Calculated lattice parameter a and density of crystals with the fcc structure

We calculated the lattice parameter a and density of 9 crystals with the fcc structure with r2SCAN+D4, using VASP. The values are collected below.

| crystal | a (Å) | density (g/cm³) |
|---|---|---|
| Ir | 3.8467 | 22.43 |
| W | 4.0124 | 18.90 |
| Tc | 3.8508 | 11.28 |
| Ni | 3.4675 | 9.35 |
| Cu | 3.5652 | 9.31 |
| Ti | 4.1082 | 4.59 |
| Al | 3.9734 | 2.86 |
| Be | 3.1543 | 1.91 |
| Cs | 7.8685 | 1.81 |

The highest density in the table belongs to Ir (22.43 g/cm³), the lowest to Cs (1.81 g/cm³). The density and the lattice parameter a show no clear relation in this table.